Computed change in volume per atom and maximum gap near the Fermi level for point defects in crystals that contain germanium

The table below lists change in volume per atom and maximum gap near the Fermi level for 10 point defects in crystals that contain germanium, calculated with PBEsol in the unnamed code.

| crystal | crystal structure | defect | change in volume (%) | max. gap near the Fermi level (eV) |
|---|---|---|---|---|
| Ca3GeS | Pnma | 12.5% N | −2.3 | 0.626 |
| GeBi2O5 | Cmc2_1 | Si-doped, cell of 32 atoms | −0.9 | 2.414 |
| Sc2Au2GeSn | P-4m2 | Zr-doped, cell of 24 atoms | 0.2 | 0.283 |
| CdGeP2 | I-42d | 6.25% Si | 0.5 | 0.640 |
| Sc2Ge2O7 | C2/m | S-doped, cell of 33 atoms | 1.3 | 3.456 |
| Si2GeN4 | Pm | C-doped, cell of 28 atoms | 1.3 | 2.503 |
| Cd2SiGeO6 | R3 | Ga-doped, cell of 40 atoms | 1.5 | 1.892 |
| Ag2GeS3 | Cmc2_1 | Bi-doped, cell of 36 atoms | 1.7 | 0.468 |
| SiGe3O8 | C2/m | Sb-doped, cell of 48 atoms | 4.2 | 1.565 |
| GeN2 | Pa-3 | Se-doped, cell of 24 atoms | 10.7 | 1.060 |

I see no consistent connection between maximum gap near the Fermi level and change in volume per atom in these data. Change in volume per atom ranges from −2.3 % for Ca3GeS with 12.5% N to 10.7 % for Se-doped GeN2.